Table entries give the density and volume per atom for 16 crystals that contain strontium. These values come from PBE calculations carried out in CP2K. Unlike the other columns, the mean atomic mass comes from the formula alone.

| crystal | structure | density (g/cm³) | mean atomic mass (u) | volume per atom (Å³) |
|---|---|---|---|---|
| Sr2ZrTiO6 | P4/mbm | 5.124 | 41.0 | 13.30 |
| SrTa2SnO6 | P4/mmm | 8.291 | 66.4 | 13.30 |
| Sr2TiSnO6 | P4mm | 5.425 | 43.8 | 13.40 |
| Sr3ZrTiO7 | I4mm | 4.919 | 42.8 | 14.46 |
| BaSrZr2O6 | Pmma | 5.568 | 50.3 | 15.01 |
| Ba3SrZr4O12 | Pm | 5.801 | 52.8 | 15.12 |
| SrH2 | Pnma | 3.277 | 29.9 | 15.14 |
| Sr3Zr2O7 | I4/mmm | 4.996 | 46.4 | 15.44 |
| Sr2CuTeO2 | P4/mmm | 5.442 | 66.4 | 20.26 |
| SrAu4P2 | R-3m | 10.902 | 133.9 | 20.40 |
| SrZn2As2 | P4/nmm | 5.559 | 73.6 | 22.00 |
| SrLi2Ga2 | I4/mmm | 3.526 | 48.2 | 22.69 |
| Sr2Zr2P3Cl3 | Amm2 | 3.667 | 55.7 | 25.22 |
| SrIn2As2 | P6_3/mmc | 5.220 | 93.4 | 29.72 |
| Sr2SbF | P4/mmm | 4.336 | 79.0 | 30.25 |
| Sr2I2O | Ibam | 4.458 | 89.0 | 33.16 |

The mean volume per atom is 13.72 Å³ for the 3 crystals that contain titanium. It is 21.36 Å³ for all other crystals in the table. Crystals with a higher mean atomic mass tend to have a larger volume per atom as well. The tendency does not hold for SrTa2SnO6 and SrH2. Of the two, SrTa2SnO6 has the higher mean atomic mass, at 66.4 u compared with 29.9 u. Its volume per atom, however, is smaller: 13.30 Å³ compared with 15.14 Å³. The tendency is broken once more by Sr2CuTeO2 in comparison with SrLi2Ga2. Of the two, Sr2CuTeO2 shows the higher mean atomic mass, 66.4 u as opposed to 48.2 u. Its volume per atom of 20.26 Å³ is smaller than that of SrLi2Ga2, which is 22.69 Å³. With PBE, volumes usually come out slightly too large. The densities are correspondingly slightly too low.